Computed values for films with (11-20) faces: mean nearest-neighbour distance, ionisation energy, surface energy and electron affinity

The table below covers 9 films with (11-20) faces. For each one it gives the mean nearest-neighbour distance, ionisation energy, surface energy and electron affinity as I computed them with PBEsol in CP2K 2026.2.

| crystal | crystal structure | film | mean nearest-neighbour distance (Å) | ionisation energy (eV) | surface energy (J/m²) | electron affinity (eV) |
|---|---|---|---|---|---|---|
| GeTe(11-20) | R3m | 8.3 Å | 2.82 | 4.7 | 0.33 | 4.074 |
| AlAs(11-20) | wurtzite | 10.1 Å | 2.46 | 5.3 | 0.72 | 3.846 |
| Ca2BrN(11-20) | R-3m | 5.5 Å | 2.46 | 2.9 | 1.00 | 2.391 |
| RbYS2(11-20) | R-3m | 8.2 Å | 2.78 | 4.4 | 0.67 | 2.037 |
| CdSe(11-20) | NiAs type | 4.1 Å | 2.77 | 6.1 | 0.18 | 4.765 |
| Tl3IBr2(11-20) | P-6m2 | 9.1 Å | 3.16 | 5.2 | 0.14 | 2.923 |
| Ge4SnTe2S3(11-20) | R3m | 4.0 Å | 2.55 | 4.9 | 0.25 | 3.774 |
| LaYS3(11-20) | P3m1 | 4.5 Å | 2.63 | 5.0 | 0.62 | 2.948 |
| CdO(11-20) | wurtzite | 5.5 Å | 2.14 | 5.9 | 0.88 | 5.006 |

- Crystals with a larger electron affinity mostly have a higher ionisation energy as well, though not in every case.
- One case that doesn't fit is GeTe(11-20) compared with Tl3IBr2(11-20). The electron affinity of GeTe(11-20) is 4.074 eV and that of Tl3IBr2(11-20) is 2.923 eV, but the ionisation energy of GeTe(11-20) (4.7 eV) is lower than the 5.2 eV of Tl3IBr2(11-20).
- I get the highest ionisation energy for CdSe(11-20), 6.1 eV, and the lowest ionisation energy for Ca2BrN(11-20), 2.9 eV.